### Computed values of change in volume per atom and distance to the site's neighbours, point defects in crystals that contain nitrogen

This table holds the calculated change in volume per atom and distance to the site's neighbours of 10 point defects in crystals that contain nitrogen. The calculations were done in UPET at the PET-OMat-S level.

| crystal | crystal structure | defect | change in volume (%) | mean distance to neighbours (Å) |
|---|---|---|---|---|
| Si2GeN4 | Cc | Bi-doped, cell of 28 atoms | 4.742 | 2.160 |
| AlN | zinc blende | Se-doped, cell of 32 atoms | 4.631 | 2.301 |
| Si2N2O | Cmc2_1 | 8.33% Ga | 1.800 | 1.882 |
| Cu3N | ReO3 type | Mg-doped, cell of 32 atoms | 1.119 | 1.990 |
| YAlGaN3 | Cm | Zn-doped, cell of 36 atoms | 1.035 | 2.058 |
| CaPdBN | P4/nmm | Sr-doped, cell of 64 atoms | 0.586 | 2.704 |
| Ga2InN3 | P6_3mc | C-doped, cell of 36 atoms | 0.529 | 2.072 |
| B2PN | R3m | Si-doped, cell of 28 atoms | 0.253 | 1.929 |
| Hf3Ge3N8 | P-6 | Al-doped, cell of 28 atoms | 0.127 | 1.913 |
| AlGa2PN2 | Cm | Zn-doped, cell of 24 atoms | -0.652 | 2.181 |

Bi-doped Si2GeN4 has the largest change in volume per atom of all entries (4.742 %), while Zn-doped AlGa2PN2 has the smallest (-0.652 %). Knowing the distance to the site's neighbours of a crystal here does not tell you much about its change in volume per atom. The 3 crystals that contain gallium have a mean change in volume per atom of 0.304 %, while the others average 1.894 %.